## Calculated electronic permittivity and band gap for crystals of space group P4/mmm

The table lists the electronic permittivity and band gap of 6 crystals of space group P4/mmm, calculated with PBE in Quantum ESPRESSO 7.5. We relax all structures with PBEsol before these calculations.

| crystal | electronic relative permittivity | band gap (eV) |
|---|---|---|
| K2HF | 2.349 | 4.10 |
| CsRbH2 | 3.006 | 2.09 |
| NaAgCl2 | 3.877 | 1.33 |
| SrNb2O6 | 5.984 | 1.57 |
| Sr2TeS | 5.492 | 1.82 |
| RbKH2 | 2.812 | 2.82 |

The electronic permittivity and the band gap mostly move in opposite directions across the table. SrNb2O6 and NaAgCl2 go the other way. SrNb2O6 has the higher electronic permittivity, 5.984 against 3.877, and still its band gap is larger, 1.57 eV against 1.33 eV. As a rule, PBE underestimates band gaps relative to measurement.